## Results for crystals of three elements: maximum zone-centre phonon frequency without LO shift, Poisson's ratio and elastic constant C12

The following 10 crystals of three elements were calculated with PET-OMAD-S in UPET 0.3.1, and the table gives their maximum zone-centre phonon frequency without LO shift, Poisson's ratio and elastic constant C12.

| crystal | structure | max. phonon at Γ, no LO shift (cm⁻¹) | Poisson's ratio | C12 (GPa) |
|---|---|---|---|---|
| CdPb3Te4 | R-3m | 118 | 0.33 | 32 |
| Ge2SeS | R-3m | 187 | 0.27 | 34 |
| InAgS2 | I-42d | 311 | 0.38 | 56 |
| LiInTe2 | I-42d | 331 | 0.31 | 21 |
| Mg4CdS5 | R3m | 397 | 0.37 | 49 |
| BaAlSi | P-6m2 | 404 | 0.20 | 31 |
| Ta4BC | I422 | 574 | 0.26 | 126 |
| TiNbC2 | I4_1/amd | 618 | 0.25 | 109 |
| TaNbC2 | P-4m2 | 718 | 0.37 | 157 |
| MgZrH6 | R-3m | 1284 | 0.24 | 73 |

There is a tendency for the maximum zone-centre phonon frequency without LO shift to be higher in crystals whose elastic constant C12 is higher, with some exceptions. A counterexample is InAgS2 against BaAlSi: its elastic constant C12 is higher (56 GPa against 31 GPa), but its maximum zone-centre phonon frequency without LO shift of 311 cm⁻¹ is lower than the 404 cm⁻¹ of BaAlSi. MgZrH6 has the highest maximum zone-centre phonon frequency without LO shift in this set (1284 cm⁻¹). The lowest value is that of CdPb3Te4 (118 cm⁻¹).